The table lists the effective hole mass, ionisation energy, electron affinity and minimum direct gap of 7 single layers, calculated with LDA in GPAW 26.7.0 with local orbitals. These calculations start from structures relaxed with rev-vdW-DF2.

```
crystal	hole mass (mₑ)	ionisation energy (eV)	electron affinity (eV)	minimum direct gap (eV)
BiIO	0.483	6.4	5.009	1.8
GeSnS2	0.438	5.1	4.134	1.4
Ge2TeSe	0.123	4.5	3.882	0.7
Al2InTlBr8	0.646	6.0	3.727	2.3
Pb2TeSe	0.134	4.6	3.690	0.9
Ge4TeSeS2	0.398	4.8	3.659	1.1
BN	0.617	6.1	1.579	4.5
```

- Compared pair by pair, the crystal whose effective hole mass is larger usually has the larger minimum direct gap too.
- Al2InTlBr8 and BN go against this tendency. Al2InTlBr8 has the larger effective hole mass (0.646 mₑ against 0.617 mₑ), yet its minimum direct gap is smaller: 2.3 eV against 4.5 eV.
- Averaged over the 3 crystals that contain selenium, the effective hole mass is 0.218 mₑ. For the rest it is 0.546 mₑ.
- Al2InTlBr8 has the largest effective hole mass in the table, 0.646 mₑ, and Ge2TeSe has the smallest effective hole mass, 0.123 mₑ.